This entry collects formation energy and mean nearest-neighbour distance for 8 crystals that contain germanium. The values come from PBEsol calculations carried out in VASP.

| crystal | structure | formation energy (eV/atom) | mean nearest-neighbour distance (Å) |
|---|---|---|---|
| GeO2 | I-4m2 | −1.601 | 1.7768 |
| CoNi2PtSi2Ge2 | Pm | −0.493 | 2.3122 |
| CoNi3Si2Ge2 | Pm | −0.485 | 2.2832 |
| ZnGeAsP | I2_12_12_1 | −0.159 | 2.3719 |
| Mn2GeB | Pmn2_1 | −0.081 | 2.1206 |
| SiGe4Sn | P2_1 | 0.036 | 2.4431 |
| Si8Ge3C | Cm | 0.256 | 2.2189 |
| SiGe5C2 | P-42m | 0.510 | 2.1496 |

The mean nearest-neighbour distance shows no obvious dependence on the formation energy across the table. The mean nearest-neighbour distance is largest for SiGe4Sn, at 2.4431 Å, and smallest for GeO2, at 1.7768 Å.